# Crystals that contain oxygen compared by effective electron mass, effective hole mass and minimum direct gap

We ran LDA calculations in VASP for 11 crystals that contain oxygen, and the table gives their effective electron mass, effective hole mass and minimum direct gap. The geometries were taken from an earlier relaxation with PBEsol.

| crystal | structure | electron mass (mₑ) | hole mass (mₑ) | minimum direct gap (eV) |
|---|---|---|---|---|
| Si2CO6 | C2 | 0.5 | 2.721 | 6.248 |
| HfSi2SnO8 | I-4m2 | 0.4 | 2.229 | 2.842 |
| Mg2GeSnO6 | R3 | 0.3 | 2.012 | 2.730 |
| Al3GaO6 | Cm | 0.4 | 3.726 | 4.100 |
| ZnSi2GeO7 | C2 | 0.4 | 2.019 | 3.617 |
| La3YSc4O12 | Im-3m | 0.6 | 0.704 | 2.591 |
| CaZnW2O8 | P2 | 3.2 | 2.518 | 3.229 |
| AlGaIn2O6 | R3 | 0.2 | 1.911 | 2.303 |
| SnC2O6 | C2 | 0.7 | 2.027 | 3.209 |
| Ba3In2O5F2 | I4/mmm | 0.3 | 0.782 | 2.647 |
| ScZnInO4 | R3m | 0.3 | 1.920 | 1.838 |

Of all entries, Si2CO6 has the largest minimum direct gap (6.248 eV) and ScZnInO4 the smallest minimum direct gap (1.838 eV). In most pairs, the crystal with the larger minimum direct gap also has the larger effective hole mass. Compare ZnSi2GeO7 with HfSi2SnO8. With 3.617 eV, ZnSi2GeO7 has a larger minimum direct gap than HfSi2SnO8 (2.842 eV), and still its effective hole mass of 2.019 mₑ is smaller than that of HfSi2SnO8, which is 2.229 mₑ. Likewise, La3YSc4O12 has a larger minimum direct gap than ScZnInO4 (2.591 eV and 1.838 eV), but the effective hole mass of La3YSc4O12 is smaller, at 0.704 mₑ for La3YSc4O12 against 1.920 mₑ for ScZnInO4. For the 3 crystals that contain silicon, the mean minimum direct gap is 4.236 eV. For all other crystals it is 2.831 eV.